**Films with (110) faces that contain selenium compared by band gap and mean nearest-neighbour distance**

Using VASP and PBEsol, I worked out the band gap and mean nearest-neighbour distance of 11 films with (110) faces that contain selenium. The results are gathered in the table.

| crystal | crystal structure | film | band gap (eV) | mean nearest-neighbour distance (Å) |
|---|---|---|---|---|
| Sn5Se3S2(110) | – | 11 Å, S at the surface | 0.0 | 2.8057 |
| TlCuSe2(110) | I-42d | 4.1 Å | 0.3 | 2.3890 |
| VSbSe4(110) | Imma | 7.7 Å | 0.0 | 2.4373 |
| Sn2TeSe(110) | – | 8 Å, Te at the surface | 0.0 | 2.8832 |
| Sn5Te2Se3(110) | – | 11 Å, Te at the surface | 0.0 | 2.9201 |
| ZnSe(110) | – | 12 Å, Se at the surface | 1.7 | 2.4060 |
| InCuSe2(110) | I-42d | 12.2 Å | 0.5 | 2.4191 |
| CdSnSe2(110) | P4/mmm | 5.8 Å | 0.0 | 2.7244 |
| Sn7Se5S2(110) | C2/m | 8.1 Å | 0.6 | 2.6768 |
| TeSe(110) | P4/mmm | 11.6 Å | 0.0 | 2.8652 |
| SnSe(110) | rock salt | 10.5 Å | 0.0 | 2.8626 |

If I sort the table by mean nearest-neighbour distance, Sn5Te2Se3(110) comes out on top at 2.9201 Å and TlCuSe2(110) at the bottom at 2.3890 Å. The mean nearest-neighbour distance and the band gap largely move against each other: the larger the one, the smaller the other, as a rule.

The tendency does not hold for Sn7Se5S2(110) compared with TlCuSe2(110). Although the mean nearest-neighbour distance of Sn7Se5S2(110) is larger (2.6768 Å against 2.3890 Å), its band gap, 0.6 eV, is larger than the 0.3 eV of TlCuSe2(110). Nearly equal mean nearest-neighbour distances need not mean similar band gaps. ZnSe(110) has 2.4060 Å and 1.7 eV, InCuSe2(110) has 2.4191 Å and 0.5 eV.